# Table of maximum zone-centre phonon frequency without LO shift, formation energy and mean nearest-neighbour distance for crystals that contain tungsten

Here are 8 crystals that contain tungsten. The maximum zone-centre phonon frequency without LO shift, formation energy and mean nearest-neighbour distance in each row come from SevenNet-0+D3(BJ) calculations run in SevenNet.

| crystal | structure | max. phonon at Γ, no LO shift (cm⁻¹) | formation energy (eV/atom) | mean nearest-neighbour distance (Å) |
|---|---|---|---|---|
| Cu2WP2Cl2 | Fmm2 | 528.29 | -0.067 | 2.2776 |
| WMo3Se2S6 | Imm2 | 428.91 | -0.948 | 2.4257 |
| W2MoSe3S3 | Cm | 395.66 | -0.846 | 2.4424 |
| W4Te3S5 | Pm | 399.67 | -0.647 | 2.4860 |
| W4Te3S5 | P3m1 | 397.97 | -0.628 | 2.5216 |
| W2Mo2TeSe7 | P3m1 | 341.41 | -0.633 | 2.5534 |
| W4Te3Se5 | Cm | 275.45 | -0.454 | 2.5781 |
| WTeSe | R3m | 246.04 | -0.379 | 2.6054 |

Crystals with a larger mean nearest-neighbour distance mostly have a lower maximum zone-centre phonon frequency without LO shift. Compare W4Te3S5 (Pm) and W2MoSe3S3. The mean nearest-neighbour distance of W4Te3S5 (Pm) is larger, 2.4860 Å against 2.4424 Å, but its maximum zone-centre phonon frequency without LO shift is higher: 399.67 cm⁻¹ against 395.66 cm⁻¹. Of the crystals here, 5 contain tellurium. The maximum zone-centre phonon frequency without LO shift averages 332.11 cm⁻¹ among them and 450.95 cm⁻¹ among the rest.